# Point defects in crystals that contain phosphorus: calculated distance to the site's neighbours and change in volume per atom

Using GPAW with PBEsol, the distance to the site's neighbours and change in volume per atom were calculated for 11 point defects in crystals that contain phosphorus, and the table below presents them side by side.

\begin{tabular}{lrrrr}
\hline
crystal & crystal structure & defect & mean distance to neighbours (Å) & change in volume (\%) \\
\hline
TaVP2 & C2 & 16.7\% Fe & 2.4132 & -0.39 \\
AlInAsP & Pmm2 & 25\% Pb & 2.6985 & 2.41 \\
TaWMoP3 & Amm2 & 16.7\% C & 2.3518 & -4.28 \\
NbP & WC type & 12.5\% Cr, +1.5\% biaxial strain in the (0001) plane & 2.4468 & -1.86 \\
WP2 & Cmc2\_1 & S-doped, cell of 36 atoms & 2.1670 & -0.02 \\
Nb2PC & P6\_3/mmc & Zr-doped, cell of 32 atoms & 2.2635 & 0.80 \\
AlTlAsP & Pmm2 & Si-doped, cell of 32 atoms & 2.5027 & 0.54 \\
LaRu2P2 & I4/mmm & 10\% Ag & 2.5139 & 1.92 \\
Cs2P3 & Fmmm & 25\% Sr & 3.3729 & -7.41 \\
Li2Fe2AsP & P4mm & 6.25\% Mg & 2.7577 & 0.36 \\
In4As3P & Amm2 & 25\% Pb & 2.7406 & 5.68 \\
\hline
\end{tabular}

The distance to the site's neighbours ranges from 2.1670 Å for S-doped WP2 up to 3.3729 Å for Cs2P3 with 25% Sr, so these two crystals mark the smallest and the largest distance to the site's neighbours in the table. Knowing the distance to the site's neighbours of a crystal in this table tells us little about its change in volume per atom, since the two are not related in any evident way. A close similarity in distance to the site's neighbours does not guarantee one in change in volume per atom. Li2Fe2AsP with 6.25% Mg (2.7577 Å) and In4As3P with 25% Pb (2.7406 Å) are a case in point, with a change in volume per atom of 0.36 % and 5.68 %.